## Computed ionisation energy, electron affinity and band gap of films that contain magnesium

For 12 films that contain magnesium, we calculated the ionisation energy, electron affinity and band gap with HSE06 in VASP, and the results are collected below. The geometries used here come from an earlier relaxation with PBE.

| crystal | crystal structure | film | ionisation energy (eV) | electron affinity (eV) | band gap (eV) |
|---|---|---|---|---|---|
| MgSiN2(010) | Pna2_1 | 9.7 Å | 6.36 | 2.22 | 4.136 |
| MgZnO2(11-20) | P3m1 | 6.6 Å | 6.96 | 3.15 | 3.813 |
| Mg3Bi2(11-20) | P-3m1 | 9.4 Å | 4.32 | 3.86 | 0.465 |
| MgAl2N2(11-20) | R-3m | 7.6 Å | 4.32 | 3.16 | 1.164 |
| MgSiP2(010) | Pna2_1 | 12.1 Å | 6.14 | 3.71 | 2.430 |
| MgGeN2(11-20) | P3m1 | 8.1 Å | 5.73 | 3.83 | 1.906 |
| Mg2SeS(11-20) | P3m1 | 10.3 Å | 6.89 | 3.00 | 3.894 |
| MgCdTe2(11-20) | R3m | 7.0 Å | 6.00 | 3.38 | 2.624 |
| MgSnPb4S6(110) | P2/m | 3.6 Å | 4.12 | 3.33 | 0.790 |
| MgO(001) | rock salt | 4.2 Å | 6.37 | 1.69 | 4.682 |
| MgSiO3(11-20) | R3c | 9.8 Å | 7.73 | 2.68 | 5.051 |
| Mg5Te2S3(100) | I-4m2 | 4.3 Å | 5.42 | 2.79 | 2.625 |

In this set, Mg3Bi2(11-20) has the smallest band gap, at 0.465 eV, and MgSiO3(11-20) the largest band gap, at 5.051 eV. Crystals with a larger band gap mostly show a higher ionisation energy as well, with some exceptions.

This does not hold for MgSiN2(010) and MgZnO2(11-20). The band gap of MgSiN2(010) is larger (4.136 eV against 3.813 eV), but its ionisation energy of 6.36 eV is lower than the 6.96 eV of MgZnO2(11-20). Likewise, Mg5Te2S3(100) and MgSiP2(010) do not follow the trend. The band gap of Mg5Te2S3(100) is larger, at 2.625 eV against 2.430 eV for MgSiP2(010), yet the ionisation energy of Mg5Te2S3(100), 5.42 eV, is lower than that of MgSiP2(010), 6.14 eV. Averaged over the 3 entries that contain oxygen, the band gap comes to 4.515 eV, against 2.226 eV for the remaining crystals.